For 8 crystals that contain magnesium, we calculated the mean nearest-neighbour distance, transverse speed of sound, Poisson's ratio and longitudinal speed of sound with PBE+D3, using SIESTA. The results are collected in the table below.

```
crystal                    mean nearest-neighbour distance (Å)  transverse speed of sound (km/s)  Poisson's ratio  longitudinal speed of sound (km/s)
MgSe (rock salt)                                         2.747                             3.280             0.21                                 5.4
CaMgGe (half-Heusler)                                    2.918                             3.073             0.21                                 5.1
MgTe (rock salt)                                         2.975                             2.777             0.22                                 4.6
RbMgF3 (cubic perovskite)                                2.236                             3.326             0.23                                 5.6
Rb2CaMgF6 (Fm-3m)                                        2.267                             3.083             0.25                                 5.3
MgZnAl4O8 (F-43m)                                        1.937                             4.848             0.28                                 8.8
Mg2SeS (R3m)                                             2.492                             2.531             0.35                                 5.3
Mg4TeSe3 (P-43m)                                         2.616                             2.055             0.36                                 4.4
```

As a rule, the longitudinal speed of sound tends to be lower where the mean nearest-neighbour distance is larger. Compare CaMgGe and Mg4TeSe3: CaMgGe has a larger mean nearest-neighbour distance, 2.918 Å against 2.616 Å, and still its longitudinal speed of sound of 5.1 km/s is higher than the 4.4 km/s of Mg4TeSe3.